Computed maximum atomic spin moment and degree of spin polarisation near the Fermi level for crystals that contain tungsten

For this table we took 9 crystals that contain tungsten and ran r2SCAN calculations in VASP to get their maximum atomic spin moment and degree of spin polarisation near the Fermi level. We did not relax the structures in these runs. That had been done beforehand with PBEsol. We did not compute the mean atomic mass. We just read it off the chemical formula.

| crystal | structure | max. spin moment of an atom (μB) | mean atomic mass (u) | degree of spin polarisation (%) |
|---|---|---|---|---|
| Co6WMo | P-6m2 | 0.675 | 79.17 | 18.1 |
| Co2WSi | Heusler | 1.492 | 82.45 | 61.6 |
| Ba2CoWO6 | Fm-3m | 2.695 | 61.34 | 100.0 |
| Mn2AlW | Heusler | 2.407 | 80.17 | 9.5 |
| Fe3Co3PtW | P-4m2 | 2.886 | 90.41 | 50.6 |
| Ba2FeWO6 | Fm-3m | 3.812 | 61.03 | 100.0 |
| CrW2CN2 | Imm2 | 2.698 | 76.62 | 29.2 |
| Co5IrW2 | Amm2 | 1.089 | 106.82 | 14.7 |
| Ba2CuWO6 | Fm-3m | 0.657 | 61.80 | 100.0 |

On the whole, degree of spin polarisation near the Fermi level and mean atomic mass pulled in opposite directions here. Where the degree of spin polarisation near the Fermi level was higher, the mean atomic mass was mostly lower. One exception was Co2WSi against Co6WMo. Co2WSi had the higher degree of spin polarisation near the Fermi level (61.6 % against 18.1 %), yet its mean atomic mass was higher, 82.45 u against 79.17 u. Among the 3 crystals that contain oxygen, the average degree of spin polarisation near the Fermi level was 100.0 %, against 30.6 % among all the others.